### How crystals of space group R3 that contain oxygen compare in minimum optical phonon frequency and lattice parameter c

SevenNet 0.13.0 calculations at the SevenNet-l3i5+D3(BJ) level supplied the minimum optical phonon frequency and lattice parameter c of the 10 crystals of space group R3 that contain oxygen collected here.

```
crystal    min. optical phonon at Γ (cm⁻¹)   c (Å)
La5ScO9                                 79  18.432
Y3SbO6                                  96  14.812
Y2ScInO6                               147  14.613
HfTiZn2O6                               92  13.987
Na2NbBiO6                               63  13.922
KLiNbSbO6                              100  13.896
TiZn2SnO6                               96  13.891
MgTi2NiO6                              190  13.869
Mg2GeSnO6                              199  13.709
YAl3O6                                 172  13.242
```

At the top stands Mg2GeSnO6, whose minimum optical phonon frequency of 199 cm⁻¹ is the highest in the table. At the other end lies Na2NbBiO6, at 63 cm⁻¹. In most rows, lattice parameter c and minimum optical phonon frequency pull in opposite directions: a larger lattice parameter c usually comes with a lower minimum optical phonon frequency. Y3SbO6 and Na2NbBiO6 do not fit the pattern. The lattice parameter c of Y3SbO6, 14.812 Å, is larger than that of Na2NbBiO6, 13.922 Å, but its minimum optical phonon frequency is higher: 96 cm⁻¹ versus 63 cm⁻¹. Na2NbBiO6 and MgTi2NiO6 have nearly the same lattice parameter c, 13.922 Å and 13.869 Å, yet their minimum optical phonon frequencies differ clearly: 63 cm⁻¹ against 190 cm⁻¹. These results say nothing about whether each crystal can be made. Some of them have so far existed only on paper.